We take 21 crystals that contain oxygen and compare their band gaps, calculated with rSCAN using Quantum ESPRESSO. Structure relaxation was done first, with PBE, and the values here build on those structures. Unlike the other columns, the mean atomic mass is fixed by the formula rather than calculated.

| crystal | mean atomic mass (u) | band gap (eV) |
|---|---|---|
| La2O3 (P6/mmm) | 65.2 | 1.91 |
| Ta2O5 (Cm) | 63.1 | 3.12 |
| ZrHf3O8 (Amm2) | 62.9 | 4.68 |
| WO3 (ReO3 type) | 58.0 | 0.57 |
| WO3 (P6/mmm) | 58.0 | 0.60 |
| BaSrCuO3 (C2/m) | 56.1 | 0.00 |
| ZrHfO4 (Pc) | 55.6 | 4.39 |
| BaSrNb2O6 (P4/mmm) | 50.7 | 0.00 |
| Sr2HfTiO6 (Fm-3m) | 49.8 | 2.95 |
| La2YAlO6 (R-3) | 49.0 | 5.14 |
| HfTiO4 (Pc) | 48.4 | 3.32 |
| ZrO2 (P4_2/nmc) | 41.1 | 4.61 |
| ZnO (zinc blende) | 40.7 | 1.09 |
| NiO (rock salt) | 37.3 | 0.73 |
| SrTiO3 (Amm2) | 36.7 | 2.52 |
| MgZnO2 (P-4m2) | 30.4 | 2.40 |
| ZnSiO3 (R32) | 28.3 | 3.59 |
| TiO2 (P4_2/nmc) | 26.6 | 3.05 |
| Ti2Si2SN4O (Cm) | 25.6 | 2.31 |
| SiO2 (fluorite) | 20.0 | 2.16 |
| SiO2 (P6_222) | 20.0 | 6.04 |

The mean atomic mass barely separates BaSrNb2O6 (50.7 u) from Sr2HfTiO6 (49.8 u). The band gap does: 0.00 eV against 2.95 eV. In this table, mean atomic mass and band gap show no clear relation. One limit of these calculations is that they do not show whether the crystals can be made. Some of them are purely on paper.